Crystals that contain phosphorus: density, elastic constant C33 and elastic constant C12

Below are density, elastic constant C33 and elastic constant C12 of 8 crystals that contain phosphorus. The values come from WC calculations run in SIESTA.

```
crystal,structure,density (g/cm³),C33 (GPa),C12 (GPa)
Ga3CuP2Te2,P-4m2,5.136,101,30.1
In2AsP,P3m1,5.136,117,45.8
In3SbP2,I-4m2,5.089,80,29.9
SrGaCuP2,I-4m2,4.985,115,27.6
Ga3CuP2Se2,P-4m2,4.793,111,34.5
InP,wurtzite,4.675,128,47.6
CaGaCuP2,I-4m2,4.399,119,33.3
SrCaPCl,P4/mmm,3.053,155,31.3
```

Similar density does not mean similar elastic constant C33. In2AsP: 5.136 g/cm³, 117 GPa. In3SbP2: 5.089 g/cm³, 80 GPa. Crystals with a higher density mostly have a lower elastic constant C33. The tendency does not hold for In2AsP and Ga3CuP2Se2. Despite a higher density (5.136 g/cm³ against 4.793 g/cm³), In2AsP has a higher elastic constant C33, 117 GPa against 111 GPa.